The formation energy, density and lattice parameter a tabulated here were calculated for 10 crystals of space group Pmm2 that contain arsenic. The calculations used AM05 and were run in SIESTA 5.4.2. Mean atomic masses are included for reference. They are fixed by the composition and do not come from the calculations.

```
crystal	formation energy (eV/atom)	density (g/cm³)	mean atomic mass (u)	a (Å)
GaIn3Bi3As	-0.003	6.69	139.5	4.5880
GaIn3Sb3As	-0.125	5.51	106.8	4.4910
GaInSbAs	-0.169	5.44	95.3	4.3238
AlInSbAs	-0.184	4.84	84.6	4.3218
In4As3P	-0.213	5.30	89.4	4.2940
GaTlAsP	-0.063	6.21	95.0	4.1180
Al4As3P	-0.443	3.35	45.5	3.9952
Ga4As3P	-0.353	4.95	66.8	3.9918
NaScBi2As2	-0.422	6.91	106.0	3.8265
InBSbAs	0.285	5.78	80.6	3.3576
```

As a rule, though not without exceptions, the crystals with a higher density are also those with a higher mean atomic mass. One departure from the trend involves GaTlAsP and GaIn3Sb3As. The density is 6.21 g/cm³ for GaTlAsP and 5.51 g/cm³ for GaIn3Sb3As, whereas the mean atomic mass is 95.0 u and 106.8 u respectively, so the mean atomic mass of GaTlAsP is lower despite its higher density.

The less dense crystal is GaIn3Sb3As, even though its atoms are heavier than those of GaTlAsP. This is because they take up more space (32.2 Å³ per atom, compared with 25.4 Å³). The comparison of InBSbAs with GaInSbAs gives a further counter-example. The density of InBSbAs is higher (5.78 g/cm³ versus 5.44 g/cm³), yet its mean atomic mass is lower, at 80.6 u as opposed to 95.3 u. Volume per atom decides the comparison here. At 29.1 Å³ for GaInSbAs and 23.2 Å³ for InBSbAs, it more than offsets the heavier atoms of GaInSbAs, which is why GaInSbAs is less dense. Along the series Al4As3P 3.35 g/cm³, Ga4As3P 4.95 g/cm³, In4As3P 5.30 g/cm³, in which a single element is replaced by the one below it in the same group, the density rises at every step. The 4 crystals that contain phosphorus have a mean density of 4.95 g/cm³, against 5.86 g/cm³ for the rest. At 6.91 g/cm³, the density of NaScBi2As2 exceeds that of every other entry, and at 3.35 g/cm³, the density of Al4As3P is below all the rest.